Using rigid-ion Morse as implemented in LAMMPS, we computed the lattice parameter a and density of 10 crystals of space group F-43m, and the table shows them side by side. One column stands apart: the mean atomic mass follows from the composition, not from the calculations.

| crystal | a (Å) | mean atomic mass (u) | density (g/cm³) |
|---|---|---|---|
| BaSrTiSnO6 | 8.058 | 48.8 | 6.19 |
| SrCaZrSnO6 | 8.184 | 43.4 | 5.26 |
| TiSnO4 | 8.548 | 38.4 | 2.45 |
| SrCaZrTiO6 | 8.021 | 36.3 | 4.67 |
| TiNi4GeO8 | 8.339 | 34.5 | 5.54 |
| Ni4SiGeO8 | 8.192 | 33.1 | 5.60 |
| MnFe2O4 | 8.454 | 32.9 | 5.07 |
| MgZnO2 | 9.127 | 30.4 | 4.25 |
| MgCr4CoO8 | 8.388 | 29.9 | 4.72 |
| CaMgCr4O8 | 8.618 | 28.6 | 4.16 |

In most rows, mean atomic mass and lattice parameter a pull in opposite directions: a higher mean atomic mass usually comes with a smaller lattice parameter a. One pair that goes against it is TiSnO4 and Ni4SiGeO8. Although TiSnO4 has the higher mean atomic mass, 38.4 u compared with 33.1 u, its lattice parameter a of 8.548 Å is larger than the 8.192 Å of Ni4SiGeO8. Splitting the table helps: the 3 entries that contain magnesium average 8.711 Å in lattice parameter a, the remaining ones 8.257 Å. The largest lattice parameter a in the table belongs to MgZnO2, at 9.127 Å, and the smallest lattice parameter a to SrCaZrTiO6, at 8.021 Å.